The distance to the site's neighbours and maximum gap near the Fermi level of 12 point defects in crystals that contain sulfur appear in the table that follows. They come from calculations with r2SCAN+D3(BJ)-ATM, carried out in the unnamed code.

<table>
<tr><th>crystal</th><th>crystal structure</th><th>defect</th><th>mean distance to neighbours (Å)</th><th>max. gap near the Fermi level (eV)</th></tr>
<tr><td>ZrSeS</td><td>P3m1</td><td>I-doped, cell of 27 atoms</td><td>2.9956</td><td>1.0</td></tr>
<tr><td>As2S3</td><td>P2_1/c</td><td>8.33% Br</td><td>2.8880</td><td>0.9</td></tr>
<tr><td>RhSbS4</td><td>–</td><td>6.25% Bi, sheet</td><td>2.7289</td><td>0.2</td></tr>
<tr><td>HfS2</td><td>CdI2 type</td><td>In-doped, cell of 27 atoms</td><td>2.6213</td><td>1.4</td></tr>
<tr><td>MoS2</td><td>–</td><td>Sb-doped, sheet, cell of 36 atoms</td><td>2.5491</td><td>0.9</td></tr>
<tr><td>TiS2</td><td>CdI2 type</td><td>Hf-doped, cell of 27 atoms</td><td>2.5067</td><td>0.3</td></tr>
<tr><td>Ag2HgSiS4</td><td>I-42m</td><td>Ga-doped, cell of 32 atoms</td><td>2.4718</td><td>0.4</td></tr>
<tr><td>MgCu2SiS4</td><td>Pmn2_1</td><td>In-doped, cell of 32 atoms</td><td>2.4352</td><td>2.1</td></tr>
<tr><td>In2S3</td><td>R-3c</td><td>Si-doped, cell of 30 atoms</td><td>2.4244</td><td>0.8</td></tr>
<tr><td>VCu3S4</td><td>P-43m</td><td>Ti-doped, cell of 32 atoms</td><td>2.2726</td><td>1.2</td></tr>
<tr><td>InSbS</td><td>C2/m</td><td>O-doped, cell of 36 atoms</td><td>2.1334</td><td>1.1</td></tr>
<tr><td>Cu2ZnSnS4</td><td>I-4</td><td>B-doped, cell of 32 atoms</td><td>1.9786</td><td>0.8</td></tr>
</table>

At one end of the range of maximum gaps near the Fermi level stands In-doped MgCu2SiS4, with 2.1 eV. At the other end is RhSbS4 with 6.25% Bi, with 0.2 eV. Knowing the distance to the site's neighbours of a crystal in this table tells us little about its maximum gap near the Fermi level. Averaged over the 3 crystals that contain copper, the maximum gap near the Fermi level comes to 1.4 eV, compared with 0.8 eV for the rest.